The following values of shear modulus and bulk modulus were obtained by calculation for 21 crystals of space group C2 that contain oxygen. All calculations used MACE-MPA-0 as implemented in MACE.

```
crystal       shear modulus (GPa)  bulk modulus (GPa)
Ti2SiGeO8                      10                17.2
Rb2NaTi2AgO6                   20                59.2
Na2BiSbO4                      22                37.3
Al2Ag2SO3                      25                74.3
V2MnCdO7                       28                90.3
Si4GeSn2CO16                   28                24.3
Si2GeCO8                       42                33.6
Na3LiAl4O8                     43                78.3
YInGe2O7                       43               120.1
CdSi2PbO7                      48               118.5
Li4Al3GaO8                     51                90.1
Mg2ZnCdW4O16                   52               121.8
HfCdSi2O7                      56               143.2
CdSi2GeO7                      56               157.6
YScTa2O8                       56               156.5
CdSi2SnO7                      60               146.0
YScSi2O7                       64               141.1
HfWO5                          65               121.0
Li4ZrHfO6                      65               104.3
LuSc5Ta2O14                    82               147.9
SiC3O8                         82                79.3
```

For the series CdSi2GeO7 56 GPa, CdSi2SnO7 60 GPa, CdSi2PbO7 48 GPa, with one element changing down a group, the shear modulus is not monotonic. In general, the shear modulus is higher where the bulk modulus is higher.

Against the tendency, Mg2ZnCdW4O16 shows a higher bulk modulus than SiC3O8 (121.8 GPa against 79.3 GPa) together with a lower shear modulus (52 GPa against 82 GPa). A mean shear modulus of 67 GPa is found for the 3 crystals that contain scandium, and one of 44 GPa for the others.